## Work function and density of states near the Fermi level computed for films that contain silicon

Calculated work function and density of states near the Fermi level of 11 films that contain silicon (LDA, SIESTA 5.4.2). The structures used here were relaxed with PBEsol in advance.

| crystal | crystal structure | film | work function (eV) | DOS within 0.2 eV of the Fermi level (states/eV per atom) |
|---|---|---|---|---|
| HfSi(100) | Pnma | 3.4 Å | 3.011 | 0.81 |
| ZrSi(010) | Cmcm | 9.9 Å | 3.133 | 0.89 |
| Si2GeC(11-20) | P3m1 | 10.3 Å | 4.492 | 0.19 |
| Pd2SiGe(010) | Pmc2_1 | 18.5 Å | 4.481 | 0.36 |
| CoNi2Si6(001) | Immm | 11.3 Å | 4.972 | 0.22 |
| NiPtSiGe(010) | Pmc2_1 | 5.9 Å | 4.818 | 0.62 |
| CoNiSiGe(010) | Pmc2_1 | 17.5 Å | 4.354 | 0.36 |
| Ba2SrSi6(010) | C2/m | 6.0 Å | 3.264 | 0.55 |
| Ni2Pd3PtSi3(010) | Amm2 | 21.1 Å | 4.822 | 0.26 |
| WSi2(110) | I4/mmm | 13.6 Å | 4.443 | 0.43 |
| TaSi2(0001) | P6_222 | 4.4 Å | 4.425 | 0.61 |

Crystals with a larger work function mostly have a lower density of states near the Fermi level. Compared with CoNiSiGe(010), NiPtSiGe(010) has the larger work function (4.818 eV against 4.354 eV), yet its density of states near the Fermi level of 0.62 states/eV per atom is higher than the 0.36 states/eV per atom of CoNiSiGe(010). The density of states near the Fermi level ranges from 0.19 states/eV per atom for Si2GeC(11-20) to 0.89 states/eV per atom for ZrSi(010). Although Si2GeC(11-20) and TaSi2(0001) have almost equal work function (4.492 eV, 4.425 eV), the density of states near the Fermi level is 0.19 states/eV per atom for Si2GeC(11-20) and 0.61 states/eV per atom for TaSi2(0001).